The ionisation energy and minimum direct gap of sheets that contain hafnium from calculation

We calculated the ionisation energy and minimum direct gap of 10 sheets that contain hafnium with HSEsol in VASP. The table collects the results. All crystal structures were relaxed beforehand with PBE.

```
crystal	ionisation energy (eV)	minimum direct gap (eV)
HfTeSe	5.1	1.291
Hf3TeS5	5.5	0.851
HfPtSe4	6.1	1.563
HfSe2	6.2	2.230
HfNb2MoSe4S4	6.2	0.506
Hf2Se3S	6.3	1.396
ZrHfSe2S2	6.4	1.329
ZrHf2TiS8	6.8	1.472
Hf3SnS8	7.2	0.844
HfSnS4	7.3	1.762
```

No clear relation between minimum direct gap and ionisation energy appears in these data. Crystals that contain sulfur (7 in the table) average 6.5 eV in ionisation energy, the others 5.8 eV.